Crystals of space group R3m: computed band gap, density and volume per atom

Below are the band gap, density and volume per atom of 10 crystals of space group R3m. These were computed, not measured. We used r2SCAN as run in the unnamed plane-wave code. We did not calculate the mean atomic mass. We read it off the chemical formula.

```
crystal,band gap (eV),density (g/cm³),volume per atom (Å³),mean atomic mass (u)
InGaZnO4,1.8,6.4,11.6,45
Al,0.0,2.8,16.0,27
Zn2SeS,2.0,4.8,21.1,60
SiGe3,0.7,4.6,22.0,61
RbMgSbO3,3.6,3.5,22.2,47
Si3Sn,0.4,3.6,23.5,51
PbS,0.7,7.4,26.7,120
InSe,0.8,5.4,29.8,97
PbTe,1.1,8.0,34.9,167
CsGeI3,1.2,4.4,44.7,117
```

The band gap ranged from 0.0 eV for Al to 3.6 eV for RbMgSbO3. We looked for a link between band gap and density. The table showed none that was clear.